**Calculated formation energies for crystals that contain nitrogen**

What follows are calculated formation energies for 10 crystals that contain nitrogen. I did the calculations in GPAW 26.7.0 at the r2SCAN level. Keep in mind that the mean atomic mass is not a computed result. It is fixed by the composition.

\begin{tabular}{lrrr}
\hline
crystal & structure & mean atomic mass (u) & formation energy (eV/atom) \\
\hline
Ta2W3CN4 & P-6m2 & 98 & -0.490 \\
TiMoN & I4\_1md & 53 & -0.904 \\
Nb2CN & Fd-3m & 53 & -0.964 \\
Sr3CrN3 & P6\_3/m & 51 & -0.965 \\
Hf3Nb5C7N & Amm2 & 69 & -0.974 \\
TaNb5N6 & P-6m2 & 61 & -1.344 \\
ZrHf3NbC3N2 & Imm2 & 78 & -1.385 \\
Zr7HfC5N3 & Cm & 57 & -1.462 \\
Y2Sc2InN5 & Immm & 45 & -1.597 \\
ZrHfN2 & Pmmn & 74 & -1.928 \\
\hline
\end{tabular}

Ta2W3CN4 comes out on top in formation energy at -0.490 eV/atom, while ZrHfN2 sits at the bottom with -1.928 eV/atom. There is no pattern I can make out linking mean atomic mass to formation energy for these crystals. For the 3 crystals that contain zirconium I get a mean formation energy of -1.592 eV/atom, against -1.034 eV/atom for all the others.